### Densities of states near the Fermi level of crystals of three elements

The table below covers 12 crystals of three elements. The densities of states near the Fermi level in it were calculated with PBE+D3, using Quantum ESPRESSO. Just so it's clear, the relaxation of the structures was done earlier, with r2SCAN. The mean atomic mass is set by the formula alone, and the calculations don't enter into it.

| crystal | DOS within 0.2 eV of the Fermi level (states/eV per atom) | mean atomic mass (u) |
|---|---|---|
| Na5Sr2Bi3 (I4/mmm) | 0.027 | 91.7 |
| SrAl2Si2 (P-3m1) | 0.135 | 39.6 |
| SrSi2Ge2 (P-3m1) | 0.233 | 57.8 |
| CuAg2Sn (Pmn2_1) | 0.274 | 99.5 |
| CuAg2Pb (Pmn2_1) | 0.283 | 121.6 |
| Cu3AsSe4 (I-42m) | 0.304 | 72.7 |
| AlInBi2 (Amm2) | 0.387 | 139.9 |
| Mg2CuGe (F-43m) | 0.430 | 46.2 |
| InAlSb2 (Amm2) | 0.458 | 96.3 |
| Mg2AgGe (F-43m) | 0.476 | 57.3 |
| Mg2AuGe (F-43m) | 0.504 | 79.6 |
| SrCd2Si2 (P-3m1) | 0.653 | 73.7 |

The density of states near the Fermi level spans from 0.027 states/eV per atom for Na5Sr2Bi3 up to 0.653 states/eV per atom for SrCd2Si2. Knowing the density of states near the Fermi level of a crystal in this table doesn't really tell you much about its mean atomic mass.